The following entries cover 6 crystals of space group Ccce. Their lattice parameter b, lattice parameter c and maximum zone-centre phonon frequency without LO shift are calculated values, obtained with PET-OMAD-S in UPET.

```
crystal    b (Å)  c (Å)  max. phonon at Γ, no LO shift (cm⁻¹)
La2WO6   16.2711   5.87                                   896
ZnAl4    11.2657   5.59                                   322
In4Cu    11.8451   6.16                                   169
In4Au    11.8871   6.39                                   141
PtPb4    12.1516   6.67                                   111
AuBi4    12.7726   6.74                                    93
```

As a rule, though not without exceptions, the crystals whose lattice parameter c is larger have the lower maximum zone-centre phonon frequency without LO shift. The tendency does not hold for La2WO6 and ZnAl4. With a lattice parameter c of 5.87 Å, La2WO6 exceeds ZnAl4 (5.59 Å), while its maximum zone-centre phonon frequency without LO shift of 896 cm⁻¹ is higher than the 322 cm⁻¹ of ZnAl4. No crystal in the table exceeds the maximum zone-centre phonon frequency without LO shift of La2WO6, which is 896 cm⁻¹, and none falls below that of AuBi4, which is 93 cm⁻¹.